### Maximum atomic spin moment and gap between filled and empty levels for point defects in crystals that contain molybdenum

The maximum atomic spin moment and gap between filled and empty levels of 6 point defects in crystals that contain molybdenum were calculated with r2SCAN in the unnamed code and are listed below. The geometries used here come from a relaxation with r2SCAN+rVV10.

| crystal | crystal structure | defect | max. spin moment of an atom (μB) | gap between filled and empty levels (eV) |
|---|---|---|---|---|
| WMoSe4 | P-6m2 | Fe-doped, cell of 24 atoms | 2.55 | 0.000 |
| W3MoTe4Se4 | Pm | Te vacancy (site 2 of 4), cell of 23 atoms | 0.00 | 0.000 |
| MoTe2 | P6_3/mmc | Mn-doped, cell of 24 atoms | 3.19 | 0.000 |
| Mo4Te4Se3S | P3m1 | Mo-on-Se antisite (site 3 of 3), cell of 48 atoms | 1.44 | 0.000 |
| WMo2Te4Se2 | P-6m2 | As-doped, cell of 36 atoms | 0.17 | 0.000 |
| MoO3 | Pnma | 25% Mn | 0.85 | 0.144 |

The maximum atomic spin moment is largest for Mn-doped MoTe2 (3.19 μB) and smallest for the Te vacancy in W3MoTe4Se4 (0.00 μB). No clear link between gap between filled and empty levels and maximum atomic spin moment is visible here.